Each row gives the calculated change in volume per atom, distance to the site's neighbours and maximum gap near the Fermi level for one of 11 point defects in crystals that contain oxygen. The calculations used SCAN, run in VASP.

| crystal | crystal structure | defect | change in volume (%) | mean distance to neighbours (Å) | max. gap near the Fermi level (eV) |
|---|---|---|---|---|---|
| MgCO3 | R-3c | N-doped, cell of 30 atoms | 0.965 | 1.31 | 3.0 |
| KLaTi2O6 | P4/mmm | 8.33% N | 1.263 | 1.97 | 0.7 |
| CaCO3 | R-3c | 25% Al | 4.083 | 1.69 | 4.3 |
| Al4CO4 | Cmc2_1 | 12.5% S | 5.320 | 2.19 | 2.3 |
| SiGe2SnO8 | Imm2 | 16.7% B | 0.685 | 1.90 | 1.3 |
| MgAlGaO4 | R3m | 25% N | 3.588 | 2.04 | 1.3 |
| TiO2 | Fd-3m | Ge-doped, cell of 24 atoms | -1.901 | 1.73 | 3.9 |
| BaSnO3 | cubic perovskite | 16.7% S | 12.521 | 2.45 | 0.7 |
| Mg2ZnCdO4 | P4mm | Sb-doped, cell of 32 atoms | 4.024 | 2.29 | 0.5 |
| InGaZnO4 | R3m | 25% N | 1.816 | 2.17 | 0.3 |
| WO3 | P4/nmm | 25% Ti | -0.129 | 1.91 | 1.6 |

No crystal in the table exceeds the distance to the site's neighbours of BaSnO3 with 16.7% S, which is 2.45 Å. None falls below that of N-doped MgCO3, which is 1.31 Å. The maximum gap near the Fermi level and the distance to the site's neighbours broadly move in opposite directions across the table. Compare Al4CO4 with 12.5% S and KLaTi2O6 with 8.33% N. The maximum gap near the Fermi level is larger for Al4CO4 with 12.5% S (2.3 eV) than for KLaTi2O6 with 8.33% N (0.7 eV), while the distance to the site's neighbours is larger for Al4CO4 with 12.5% S (2.19 Å) than for KLaTi2O6 with 8.33% N (1.97 Å). The 3 crystals that contain carbon have a mean distance to the site's neighbours of 1.73 Å, against 2.06 Å for the others.